# Mean nearest-neighbour distance and formation energy of crystals of space group Cmmm

This table gives mean nearest-neighbour distance and formation energy for 14 crystals of space group Cmmm. They were computed in VASP at the LDA level. The mean atomic mass is not a calculated result but follows from the formula.

<table>
<tr><th>crystal</th><th>mean nearest-neighbour distance (Å)</th><th>mean atomic mass (u)</th><th>formation energy (eV/atom)</th></tr>
<tr><td>LiAg3</td><td>2.79</td><td>82.64</td><td>-0.127</td></tr>
<tr><td>W3Mo</td><td>2.71</td><td>161.87</td><td>-0.002</td></tr>
<tr><td>HfSi</td><td>2.70</td><td>103.29</td><td>-0.546</td></tr>
<tr><td>NbMoSi4</td><td>2.63</td><td>50.20</td><td>-0.547</td></tr>
<tr><td>ZrV2W3</td><td>2.59</td><td>124.10</td><td>0.019</td></tr>
<tr><td>Mo2SiGe</td><td>2.51</td><td>73.15</td><td>0.021</td></tr>
<tr><td>FeRh</td><td>2.51</td><td>79.38</td><td>0.207</td></tr>
<tr><td>CoMo3</td><td>2.50</td><td>86.70</td><td>0.036</td></tr>
<tr><td>CoNi2Si6</td><td>2.29</td><td>38.31</td><td>-0.553</td></tr>
<tr><td>Zr2HfPb3O9</td><td>2.16</td><td>75.10</td><td>-2.820</td></tr>
<tr><td>NbV2WO8</td><td>1.92</td><td>42.22</td><td>-2.715</td></tr>
<tr><td>GaMoO4</td><td>1.92</td><td>38.28</td><td>-2.284</td></tr>
<tr><td>V2WMoO8</td><td>1.91</td><td>42.47</td><td>-2.563</td></tr>
<tr><td>Re3MoO12</td><td>1.87</td><td>52.91</td><td>-2.034</td></tr>
</table>

A larger mean nearest-neighbour distance is, as a rule, accompanied by a higher mean atomic mass. NbMoSi4 departs from this pattern relative to CoMo3. Its mean nearest-neighbour distance is larger, 2.63 Å against 2.50 Å, while its mean atomic mass is lower, 50.20 u against 86.70 u. Although their mean nearest-neighbour distances are close (2.71 Å for W3Mo, 2.70 Å for HfSi), the mean atomic mass of W3Mo is 161.87 u and that of HfSi is 103.29 u.